The table lists the density of states near the Fermi level and volume per atom of 14 crystals with the hcp structure, calculated with PW91 in GPAW 26.7.0.

| crystal | DOS within 0.2 eV of the Fermi level (states/eV per atom) | volume per atom (Å³) |
|---|---|---|
| Y | 1.93 | 32.5 |
| Lu | 1.68 | 28.8 |
| Sc | 1.99 | 24.4 |
| Mg | 0.38 | 22.9 |
| Cd | 0.24 | 22.7 |
| Li | 0.49 | 20.4 |
| Ti | 1.09 | 17.2 |
| W | 1.02 | 16.5 |
| Mo | 1.34 | 16.1 |
| Pt | 1.93 | 15.8 |
| Re | 0.82 | 14.9 |
| Ir | 1.21 | 14.6 |
| Ru | 0.82 | 13.8 |
| Ni | 2.04 | 10.9 |

At the top of the range of density of states near the Fermi level is Ni with 2.04 states/eV per atom. At the bottom is Cd with 0.24 states/eV per atom. Comparing the volume per atom with the density of states near the Fermi level does not reveal any clear pattern here.